The table lists surface energy and mean nearest-neighbour distance for 9 films that contain silicon. We compute all values with PET-OMat-S in UPET.

```
crystal        crystal structure    film  surface energy (J/m²)  mean nearest-neighbour distance (Å)
SiO2(110)                 rutile  11.9 Å                    1.0                                 1.74
Pt2Si(10-10)               P-62m  16.9 Å                    1.4                                 2.43
HgRu2Si(110)              P4/mmm   6.2 Å                    1.4                                 2.56
RuSi(110)              CsCl type  10.3 Å                    1.5                                 2.49
Mo2SiGe(100)                P2_1   9.9 Å                    1.7                                 2.52
Ni3Si(111)            Cu3Au type   4.0 Å                    1.8                                 2.43
VNiSi(110)          half-Heusler   9.7 Å                    2.0                                 2.32
HfSi(001)                   Pnma   5.2 Å                    2.2                                 2.56
HfCo2Si2(100)             I4/mmm   7.4 Å                    2.5                                 2.34
```

For this set, knowing the surface energy tells us little about the mean nearest-neighbour distance.